### Crystals of space group P3m1 compared by maximum zone-centre phonon frequency without LO shift and density

The table below gives the calculated maximum zone-centre phonon frequency without LO shift and density of 18 crystals of space group P3m1, obtained with PBEsol in the unnamed plane-wave code.

<table>
<tr><th>crystal</th><th>max. phonon at Γ, no LO shift (cm⁻¹)</th><th>density (g/cm³)</th></tr>
<tr><td>AlB2AsP2</td><td>720.97</td><td>3.540</td></tr>
<tr><td>CaMgZnO3</td><td>608.99</td><td>3.629</td></tr>
<tr><td>TiV3Al2C2</td><td>713.89</td><td>4.777</td></tr>
<tr><td>AlGaInAs3</td><td>358.36</td><td>4.929</td></tr>
<tr><td>GeSbCl</td><td>208.74</td><td>4.944</td></tr>
<tr><td>Mg3BiSb</td><td>240.13</td><td>5.032</td></tr>
<tr><td>AlBSb2</td><td>540.26</td><td>5.033</td></tr>
<tr><td>AlIn2Sb2As</td><td>340.62</td><td>5.216</td></tr>
<tr><td>AlGa5Sb6</td><td>320.30</td><td>5.345</td></tr>
<tr><td>Cu2ICl</td><td>238.53</td><td>5.358</td></tr>
<tr><td>AlIn5Sb6</td><td>302.87</td><td>5.468</td></tr>
<tr><td>Cd4TeSe3</td><td>190.86</td><td>5.713</td></tr>
<tr><td>Al2CuAg</td><td>335.06</td><td>6.252</td></tr>
<tr><td>TiNbC</td><td>633.25</td><td>6.402</td></tr>
<tr><td>TiCu</td><td>243.86</td><td>6.549</td></tr>
<tr><td>TiAl2Mo3C2</td><td>695.44</td><td>6.559</td></tr>
<tr><td>TiNb2MoN4</td><td>613.89</td><td>7.880</td></tr>
<tr><td>TiAl2Pt</td><td>338.40</td><td>7.949</td></tr>
</table>

Of these crystals, TiAl2Pt has the highest density, at 7.949 g/cm³, whilst AlB2AsP2 has the lowest density, at 3.540 g/cm³. The density and the maximum zone-centre phonon frequency without LO shift do not appear to be related here in any clear way. The density hardly separates Mg3BiSb (5.032 g/cm³) from AlBSb2 (5.033 g/cm³), yet their maximum zone-centre phonon frequencies without LO shift are 240.13 cm⁻¹ and 540.26 cm⁻¹.